Calculated values of densities of states near the Fermi level for 10 crystals that contain silicon follow. Method: PBEsol+SOC. Program: VASP. Geometries come from a prior relaxation with PBEsol. Mean atomic mass is derived from composition and is not a calculated result.

| crystal | DOS within 0.2 eV of the Fermi level (states/eV per atom) | mean atomic mass (u) |
|---|---|---|
| Si2Sn3Pb3 (P3m1) | 0.24 | 129.24 |
| Fe2Ni2Ir5Si (P4/mmm) | 1.15 | 121.83 |
| SiGe2Pb (R3m) | 0.14 | 95.14 |
| TaSiGe2 (R3m) | 0.65 | 88.57 |
| CeSi (Pnma) | 3.40 | 84.10 |
| LaRuSi3 (I4mm) | 0.37 | 64.85 |
| SnGeSiC (P3m1) | 0.08 | 57.86 |
| Si4Ge4SnC (Cm) | 0.08 | 53.36 |
| LiLaSi3 (I4mm) | 0.37 | 46.02 |
| MgCo2Si (Heusler) | 0.54 | 42.56 |

The density of states near the Fermi level and the mean atomic mass show no clear relation in this table.